This table gives formation energy and density for 11 crystals that contain platinum. The values are not measured. They were calculated with MACE-MPA-0, using MACE. The mean atomic mass follows from the chemical formula alone, so it is not a calculated result.

```
crystal               formation energy (eV/atom)  density (g/cm³)  mean atomic mass (u)
Co2PdPtSi3Ge (Pm)                          -0.53              8.7                 72.03
FePtB (Fmmm)                               -0.11             13.4                 87.25
TiNbAl2Co2Pt2 (Pmmm)                       -0.58             10.3                 87.85
Fe2NiPt (C2/m)                             -0.07             11.8                 91.37
HfPtSe2S2 (Imm2)                           -0.80              7.2                 99.27
ZrHfPdPtSi2 (Pmc2_1)                       -1.07             10.6                104.56
SmGa3Pt (I-4m2)                            -0.74              9.8                110.92
PtRu2 (P-62m)                               0.05             15.4                132.41
Fe3Pt2Re3 (Amm2)                           -0.07             16.7                139.54
NiPtW (Imm2)                               -0.25             17.1                145.87
La2Ag3Pt3 (Amm2)                           -0.57             11.4                148.33
```

When the crystals are compared by formation energy, those with a higher formation energy mostly also have a higher density. Co2PdPtSi3Ge and ZrHfPdPtSi2 do not follow this tendency. Co2PdPtSi3Ge has the higher formation energy (-0.53 eV/atom against -1.07 eV/atom), but its density is lower (8.7 g/cm³ against 10.6 g/cm³).

A further exception is Fe2NiPt compared with NiPtW. The formation energy of Fe2NiPt is higher (-0.07 eV/atom versus -0.25 eV/atom), while its density is lower (11.8 g/cm³ versus 17.1 g/cm³). The density is highest for NiPtW, at 17.1 g/cm³, and lowest for HfPtSe2S2, at 7.2 g/cm³.